# Crystals of space group P3m1: computed mean nearest-neighbour distance and density

For 9 crystals of space group P3m1 we compute the mean nearest-neighbour distance and density with PBEsol in Quantum ESPRESSO 7.5. The table gives the values. The mean atomic mass does not come from the calculations. It follows from the formula.

```
crystal    mean atomic mass (u)  mean nearest-neighbour distance (Å)  density (g/cm³)
AlAsN2                       32                                1.915             3.95
AlIn5PN5                     59                                2.120             6.11
TiTaNbN3                     61                                2.144             9.97
AlBSbP                       48                                2.153             4.11
YAuSO                        83                                2.169             6.25
ZrHfSO                       79                                2.414             9.21
Al2GaSb2P                    66                                2.506             4.27
ZnCd2Se3                     88                                2.537             5.57
Ca2BiCl                      81                                2.880             3.95
```

Sorting by mean atomic mass, we find that the mean nearest-neighbour distance mostly rises along with it. YAuSO departs from this tendency. Its mean atomic mass is higher than that of Al2GaSb2P (83 u against 66 u), but its mean nearest-neighbour distance is smaller (2.169 Å against 2.506 Å). Among the crystals, Ca2BiCl reaches the largest mean nearest-neighbour distance with 2.880 Å, while AlAsN2 shows the smallest mean nearest-neighbour distance with 1.915 Å.